# Ionisation energy, surface energy, mean nearest-neighbour distance and minimum direct gap for a set of films with (100) faces

Calculated ionisation energy, surface energy, mean nearest-neighbour distance and minimum direct gap are given for 8 films with (100) faces, using PBEsol as implemented in the unnamed plane-wave code.

```
crystal	crystal structure	film	ionisation energy (eV)	surface energy (J/m²)	mean nearest-neighbour distance (Å)	minimum direct gap (eV)
Sr2MgB2O6(100)	C2/m	7.9 Å	4.5	0.97	1.652	3.397
HfSnO4(100)	Cmmm	6.8 Å	7.7	0.89	1.999	1.849
NbAlO4(100)	P2_1	4.9 Å	7.6	1.07	1.838	3.051
SrO2(100)	Cmcm	7.7 Å	4.1	0.41	1.805	2.489
Sr2Ca2Bi2O(100)	Imm2	4.8 Å	2.6	0.60	2.675	0.607
BaSrCa2Sb2O(100)	I4mm	9.6 Å	2.6	0.86	2.717	0.391
Zn2GaNO2(100)	Cmc2_1	9.6 Å	5.7	0.86	1.910	1.474
Zr4P4C(100)	I4/mmm	4.6 Å	4.3	0.84	2.350	0.512
```

Among all entries, Sr2MgB2O6(100) has the largest minimum direct gap at 3.397 eV, while BaSrCa2Sb2O(100) has the smallest at 0.391 eV. Crystals with a larger mean nearest-neighbour distance tend to have a smaller minimum direct gap. Compared with Zn2GaNO2(100), HfSnO4(100) has a larger mean nearest-neighbour distance (1.999 Å versus 1.910 Å) and yet a larger minimum direct gap (1.849 eV versus 1.474 eV).